### Calculated density of states near the Fermi level and work function of films with (001) faces that contain boron

We calculate the density of states near the Fermi level and work function of 10 films with (001) faces that contain boron with PBE, using VASP, and collect the results in the table below. The crystal structures used here are relaxed beforehand with PBEsol.

| crystal | crystal structure | film | DOS within 0.2 eV of the Fermi level (states/eV per atom) | work function (eV) |
|---|---|---|---|---|
| NbB(001) | Cmcm | 6.3 Å | 0.35 | 3.533 |
| TiB(001) | Pnma | 4.5 Å | 1.00 | 3.848 |
| AlMoB(001) | Cmcm | 6.2 Å | 0.68 | 4.414 |
| Fe2MoB4(001) | – | 12 Å, Fe at the surface | 0.49 | 4.561 |
| FeB(001) | Pnma | 7.9 Å | 0.65 | 4.722 |
| MnB(001) | Pnma | 8.1 Å | 0.63 | 4.799 |
| FeOsMoB4(001) | – | 12 Å, Os at the surface | 0.47 | 5.186 |
| NiB(001) | Cmcm | 10.4 Å | 0.29 | 5.199 |
| YB12(001) | Fm-3m | 11.2 Å | 0.17 | 5.298 |
| ZrB12(001) | Fm-3m | 7.4 Å | 0.22 | 5.353 |

The table shows a tendency for density of states near the Fermi level to fall where work function rises. One departure is seen for FeB(001), whose work function of 4.722 eV is larger than the 3.533 eV of NbB(001), while its density of states near the Fermi level of 0.65 states/eV per atom is higher than the 0.35 states/eV per atom of NbB(001).